# Crystals that contain cobalt: degree of spin polarisation near the Fermi level and density

These 10 crystals that contain cobalt are listed with their degree of spin polarisation near the Fermi level and density, which we calculated with r2SCAN in GPAW 26.7.0.

| crystal | structure | degree of spin polarisation (%) | density (g/cm³) |
|---|---|---|---|
| ScFeCo | Imma | 33.52 | 6.18 |
| SrCo2As2 | I4/mmm | 20.88 | 6.49 |
| Ba2CoMoO6 | Fm-3m | 100.00 | 6.64 |
| AlFeCo2 | Heusler | 28.89 | 7.31 |
| AlCoAg | P3m1 | 8.07 | 7.46 |
| Ba2CoWO6 | Fm-3m | 100.00 | 7.67 |
| ZnCo2Ge | Heusler | 29.91 | 9.24 |
| CdCo2Ge | Heusler | 32.63 | 9.49 |
| CoMo | CsCl type | 17.14 | 9.53 |
| Co7Ir3 | P3m1 | 34.47 | 13.50 |

There is no clear pattern between density and degree of spin polarisation near the Fermi level across these crystals.